Calculated values of mean nearest-neighbour distance and formation energy are reported here for 7 crystals of space group P-1 that contain oxygen. All calculations used r2SCAN as implemented in VASP 6.6.1.

```
crystal         mean nearest-neighbour distance (Å)  formation energy (eV/atom)
V2GaInO8                                       1.82                      -2.287
CaCd3C4O12                                     1.49                      -1.730
CaGe2O5                                        1.84                      -2.318
BaGe2O5                                        1.90                      -2.220
Ba2Sr2Zr3HfO12                                 2.21                      -3.661
SrGe2O5                                        1.87                      -2.289
MgGe2O5                                        1.82                      -2.162
```

Ba2Sr2Zr3HfO12 has the largest mean nearest-neighbour distance, at 2.21 Å. CaCd3C4O12 has the smallest, at 1.49 Å. Crystals with a higher formation energy tend to have a smaller mean nearest-neighbour distance. BaGe2O5 and CaGe2O5 do not follow this tendency. BaGe2O5 has the higher formation energy (-2.220 eV/atom against -2.318 eV/atom), but its mean nearest-neighbour distance is larger (1.90 Å against 1.84 Å). Along the series MgGe2O5 1.82 Å, CaGe2O5 1.84 Å, SrGe2O5 1.87 Å, BaGe2O5 1.90 Å, where one element moves down its group, the mean nearest-neighbour distance rises at each step.

Some of these crystals exist only on paper, and calculations of this kind cannot show whether all of them can be made.